Substitution energy, density of states near the Fermi level, change in volume per atom and distance to the site's neighbours of gallium-doped crystals that contain tin

In this example we look at 12 gallium-doped crystals that contain tin. For each of them the table gives the substitution energy, density of states near the Fermi level, change in volume per atom and distance to the site's neighbours, all calculated with PBEsol using the unnamed code.

| crystal | crystal structure | defect | substitution energy (eV) | DOS within 0.4 eV of the Fermi level (states/eV per atom) | change in volume (%) | mean distance to neighbours (Å) |
|---|---|---|---|---|---|---|
| Nb3Sn | Pm-3n | Ga-doped, cell of 32 atoms | 0.1 | 1.17 | −0.90 | 2.8607 |
| CaRu4Sn6 | I-42m | Ga-doped, cell of 33 atoms | 0.6 | 0.76 | −0.86 | 2.6152 |
| Mo3Sn | Pm-3n | Ga-doped, cell of 32 atoms | −0.8 | 0.56 | −1.05 | 2.7651 |
| ThCoSn | P-62m | Ga-doped, cell of 27 atoms | 0.0 | 0.52 | −1.16 | 3.0002 |
| Ir5Sn7 | I4mm | Ga-doped, cell of 36 atoms | 0.1 | 0.41 | −0.77 | 2.9350 |
| CuAu5Sn6 | C2/m | Ga-doped, cell of 36 atoms | 0.4 | 0.38 | 0.48 | 2.8088 |
| SiSn2Pb | P2_1/m | Ga-doped, cell of 32 atoms | −0.5 | 0.20 | −2.16 | 2.5968 |
| CuSn2Sb3 | Cc | Ga-doped, cell of 36 atoms | −0.3 | 0.19 | −1.37 | 2.6784 |
| Si3Sn | P2_1/m | Ga-doped, cell of 32 atoms | −0.7 | 0.15 | −1.47 | 2.5009 |
| Si2GeSnC2 | Imm2 | Ga-doped, cell of 30 atoms | 0.6 | 0.15 | 0.46 | 2.0053 |
| Ge3Sn | Fmm2 | Ga-doped, cell of 32 atoms | 0.0 | 0.13 | −1.46 | 2.4743 |
| GeSn6C5 | P3m1 | Ga-doped, cell of 36 atoms | −1.5 | 0.10 | −1.40 | 1.9488 |

There is a clear trend between the density of states near the Fermi level and the distance to the site's neighbours. On the whole, the crystals with a higher density of states near the Fermi level also show a larger distance to the site's neighbours. An exception can be found in Ga-doped CaRu4Sn6 and Ga-doped Ir5Sn7. With 0.76 states/eV per atom, Ga-doped CaRu4Sn6 has a higher density of states near the Fermi level than Ga-doped Ir5Sn7 with 0.41 states/eV per atom, yet its distance to the site's neighbours (2.6152 Å) is smaller than the distance to the site's neighbours of Ga-doped Ir5Sn7 (2.9350 Å).

Another case worth looking at is Ga-doped Nb3Sn, whose density of states near the Fermi level of 1.17 states/eV per atom is higher than the 0.52 states/eV per atom of Ga-doped ThCoSn, while its distance to the site's neighbours of 2.8607 Å is nevertheless smaller than the 3.0002 Å we find for Ga-doped ThCoSn. Among the crystals listed, 3 contain germanium. Their distance to the site's neighbours averages 2.1428 Å, compared with 2.7512 Å for the others. If we sort the table by distance to the site's neighbours, Ga-doped ThCoSn comes out on top with 3.0002 Å, and Ga-doped GeSn6C5 sits at the bottom with 1.9488 Å. In this example the defects carry no charge, and their energies are for atoms exchanged with the pure elements.